Results for crystals of two elements: formation energy, bulk modulus and shear modulus

Below are the formation energy, bulk modulus and shear modulus of 6 crystals of two elements. All values come from calculations with vdW-DF-C09 in SIESTA.

| crystal | formation energy (eV/atom) | bulk modulus (GPa) | shear modulus (GPa) |
|---|---|---|---|
| LaAg (CsCl type) | −0.1641 | 66.67 | 13.5 |
| ZnO (wurtzite) | −1.6506 | 155.38 | 26.6 |
| TiO2 (Pa-3) | −3.2985 | 268.95 | 110.5 |
| WO3 (ReO3 type) | −2.2962 | 248.39 | 129.6 |
| RuW (WC type) | 0.0941 | 331.28 | 130.9 |
| IrO2 (Pa-3) | −1.1007 | 332.57 | 149.7 |

No crystal in the table has a shear modulus above that of IrO2, which is 149.7 GPa, and none has one below that of LaAg, which is 13.5 GPa. There is a general trend in the table. When the shear modulus is higher, the bulk modulus is in most cases higher as well. Not every pair follows the tendency. WO3 has the higher shear modulus (129.6 GPa, compared with 110.5 GPa for TiO2), yet its bulk modulus is lower (248.39 GPa, compared with 268.95 GPa).